Lattice parameter c, electron–phonon coupling constant and c-axis product of resistivity and mean free path of crystals of the NiAs type that contain tellurium

This table holds calculated lattice parameter c, electron–phonon coupling constant and c-axis product of resistivity and mean free path for 6 crystals of the NiAs type that contain tellurium. The method was PBEsol, and the unnamed program.

```
crystal	c (Å)	electron–phonon coupling λ	c-axis product of resistivity and mean free path (×10⁻¹⁶ Ω m²)
CoTe	5.20	0.37	9.1
PtTe	5.54	0.97	5.7
PdTe	5.62	0.64	6.8
ScTe	6.94	0.38	12.4
ZrTe	7.86	0.20	32.1
LaTe	7.99	0.29	14.3
```

Among these crystals the electron–phonon coupling constant is largest for PtTe (0.97) and smallest for ZrTe (0.20). As a tendency, the crystals whose c-axis product of resistivity and mean free path is larger show a smaller electron–phonon coupling constant. Compared with CoTe, ScTe has a larger c-axis product of resistivity and mean free path, 12.4 ×10⁻¹⁶ Ω m² against 9.1 ×10⁻¹⁶ Ω m². Its electron–phonon coupling constant, however, is larger: 0.38 against 0.37.